# Computed formation energy, volume per atom and density of selected crystals that contain selenium

The table lists the formation energy, volume per atom and density of 10 crystals that contain selenium, calculated with rev-vdW-DF2 in Quantum ESPRESSO. Unlike the other columns, the mean atomic mass is not calculated but taken from the formula.

| crystal | structure | formation energy (eV/atom) | volume per atom (Å³) | density (g/cm³) | mean atomic mass (u) |
|---|---|---|---|---|---|
| Al2CuGeSe5 | P3m1 | -0.501 | 20.5 | 5.3 | 65 |
| Al3AsSeS2 | Cm | -0.422 | 20.8 | 3.4 | 43 |
| TaWMo2Se8 | P3m1 | -0.700 | 21.0 | 7.8 | 99 |
| ZrTiSeS3 | P3m1 | -1.510 | 21.4 | 4.1 | 52 |
| HfPtSe2S2 | Cm | -0.921 | 21.9 | 7.5 | 99 |
| Ge4Se3S | Pm | -0.271 | 22.8 | 5.1 | 70 |
| Ge4TeSeS2 | Cm | -0.252 | 23.6 | 4.9 | 70 |
| WSn3Se5S3 | P3m1 | -0.330 | 23.8 | 6.0 | 86 |
| Ge2Sb4Te5Se3 | Cm | -0.153 | 29.2 | 6.1 | 108 |
| SnPb4Te4Se | P4mm | -0.211 | 31.0 | 8.2 | 154 |

SnPb4Te4Se has the highest density (8.2 g/cm³) and Al3AsSeS2 the lowest (3.4 g/cm³). A higher density usually goes together with a higher mean atomic mass in this table. This does not hold for Al2CuGeSe5 and Ge4TeSeS2: Al2CuGeSe5 has the higher density of the two, 5.3 g/cm³ compared with 4.9 g/cm³, while its mean atomic mass of 65 u is lower than the 70 u of Ge4TeSeS2. Ge4TeSeS2 is the less dense of the two even though its atoms are heavier. The reason is that they take up more room: the volume per atom is 23.6 Å³ for Ge4TeSeS2 against 20.5 Å³ for Al2CuGeSe5. Averaged over the 6 crystals that contain sulfur, the density is 5.2 g/cm³, compared with 6.8 g/cm³ for the remaining crystals.

Not all of these crystals are necessarily possible to make, and this is not shown by calculations of this kind. Some exist only on paper.